The 11 films with (11-20) faces in the table are listed with their band gap, ionisation energy and electron affinity. These were obtained from calculations with LDA in SIESTA. Before these calculations, the structures were relaxed with r2SCAN.

```json
[
  {"crystal": "PbClF(11-20)", "crystal structure": "P6_3/mmc", "film": "4.3 Å", "band gap (eV)": 3.9, "ionisation energy (eV)": 6.973, "electron affinity (eV)": 3.089},
  {"crystal": "Zr2HfS6(11-20)", "crystal structure": "P-3m1", "film": "7.0 Å", "band gap (eV)": 1.0, "ionisation energy (eV)": 5.857, "electron affinity (eV)": 4.847},
  {"crystal": "Al2PN(11-20)", "crystal structure": "P3m1", "film": "3.5 Å", "band gap (eV)": 2.7, "ionisation energy (eV)": 5.770, "electron affinity (eV)": 3.089},
  {"crystal": "ZnCd4Te4Se(11-20)", "crystal structure": "R3m", "film": "4.5 Å", "band gap (eV)": 2.1, "ionisation energy (eV)": 5.718, "electron affinity (eV)": 3.572},
  {"crystal": "AlGaPN(11-20)", "crystal structure": "P3m1", "film": "3.5 Å", "band gap (eV)": 2.4, "ionisation energy (eV)": 5.671, "electron affinity (eV)": 3.252},
  {"crystal": "ScInCu2O4(11-20)", "crystal structure": "P-3m1", "film": "6.5 Å", "band gap (eV)": 0.7, "ionisation energy (eV)": 4.935, "electron affinity (eV)": 4.238},
  {"crystal": "YH2Cl(11-20)", "crystal structure": "P6/mmm", "film": "11.4 Å", "band gap (eV)": 0.9, "ionisation energy (eV)": 4.823, "electron affinity (eV)": 3.921},
  {"crystal": "Si(11-20)", "crystal structure": "R-3", "film": "11.7 Å, H-capped", "band gap (eV)": 0.6, "ionisation energy (eV)": 4.592, "electron affinity (eV)": 4.003},
  {"crystal": "SiGe(11-20)", "crystal structure": "wurtzite", "film": "11.9 Å, H-capped", "band gap (eV)": 1.2, "ionisation energy (eV)": 4.555, "electron affinity (eV)": 3.375},
  {"crystal": "Na2PdC2(11-20)", "crystal structure": "P-3m1", "film": "6.7 Å", "band gap (eV)": 0.6, "ionisation energy (eV)": 4.038, "electron affinity (eV)": 3.392},
  {"crystal": "K2PtC2(11-20)", "crystal structure": "P-3m1", "film": "12.7 Å", "band gap (eV)": 0.4, "ionisation energy (eV)": 2.518, "electron affinity (eV)": 2.162}
]
```

A larger band gap generally goes with a higher ionisation energy. An exception: AlGaPN(11-20), with a larger band gap than Zr2HfS6(11-20) (2.4 eV against 1.0 eV), has an ionisation energy of 5.671 eV, which is lower than the 5.857 eV of Zr2HfS6(11-20). In the table, PbClF(11-20) has the largest band gap, at 3.9 eV, and K2PtC2(11-20) has the smallest band gap, at 0.4 eV.